Below are minimum direct gap, electron affinity and ionisation energy for 12 films with (0001) faces. All numbers come from HSE06 calculations run in VASP 6.6.1. Before these calculations, all structures had been relaxed using PBEsol.

| crystal | crystal structure | film | minimum direct gap (eV) | electron affinity (eV) | ionisation energy (eV) |
|---|---|---|---|---|---|
| ScAl3O6(0001) | – | 9 Å, Sc at the surface | 2.8 | 1.17 | 3.880 |
| Al2O3(0001) | R-3c | 8.7 Å | 6.5 | 1.48 | 7.926 |
| Li3Bi(0001) | P6_3/mmc | 4.2 Å | 1.3 | 1.92 | 3.256 |
| Na3Sb(0001) | P6_3/mmc | 14.2 Å | 1.1 | 2.04 | 3.168 |
| Al3InO6(0001) | – | 9 Å, In at the surface | 3.5 | 2.07 | 5.529 |
| SiO2(0001) | P3_221 | 7.3 Å | 5.4 | 4.33 | 9.692 |
| Sn3N4(0001) | P6_3/m | 3.4 Å | 2.5 | 4.56 | 6.854 |
| In2O3(0001) | R-3c | 9.7 Å | 2.9 | 4.67 | 7.543 |
| Ge3N4(0001) | – | 8 Å, N at the surface | 2.0 | 4.77 | 6.748 |
| GeO2(0001) | P3_221 | 7.6 Å | 4.5 | 5.12 | 9.544 |
| SnO2(0001) | P3_121 | 10.4 Å | 3.3 | 5.21 | 8.524 |
| Ge4F(0001) | – | 13 Å, H-capped, F at the surface | 0.8 | 6.62 | 7.463 |

The ionisation energy mostly follows the minimum direct gap: the larger the one, the higher the other, with some exceptions. ScAl3O6(0001) and Ge4F(0001) go against this: ScAl3O6(0001) has the larger minimum direct gap (2.8 eV against 0.8 eV), yet its ionisation energy is lower, 3.880 eV against 7.463 eV. The 7 crystals that contain oxygen have a mean minimum direct gap of 4.1 eV. The others average 1.5 eV. At 6.5 eV, the minimum direct gap of Al2O3(0001) is the largest in the set, while Ge4F(0001) sits at the bottom with 0.8 eV.